Debye temperature, Poisson's ratio, band gap and bulk modulus for a set of crystals that contain arsenic

The table below lists the Debye temperature, Poisson's ratio, band gap and bulk modulus of 7 crystals that contain arsenic, calculated with PBEsol in GPAW 26.7.0.

| crystal | structure | elastic Debye temperature (K) | Poisson's ratio | band gap (eV) | bulk modulus (GPa) |
|---|---|---|---|---|---|
| Al4AsP3 | I-42m | 482.5 | 0.28 | 1.272 | 84 |
| Ga5BAs6 | P3m1 | 344.7 | 0.26 | 0.000 | 76 |
| Al4As3P | Amm2 | 408.9 | 0.27 | 1.186 | 76 |
| Al3Sb2As | Cmcm | 253.1 | 0.36 | 0.000 | 71 |
| Ba2AuPtAs2 | P-6m2 | 217.5 | 0.29 | 0.000 | 68 |
| Al4SbAs3 | P3m1 | 342.4 | 0.28 | 0.593 | 66 |
| Mg3BiAs | C2/m | 226.4 | 0.32 | 0.217 | 45 |

A mean band gap of 0.763 eV is obtained for the 4 crystals that contain aluminium, compared with 0.072 eV for the others. Where a crystal has a larger band gap than another, its Debye temperature is in most cases higher as well. Exceptions exist, such as Mg3BiAs compared with Ga5BAs6. The band gap of Mg3BiAs (0.217 eV) is larger than that of Ga5BAs6 (0.000 eV), but its Debye temperature (226.4 K) is lower than 344.7 K.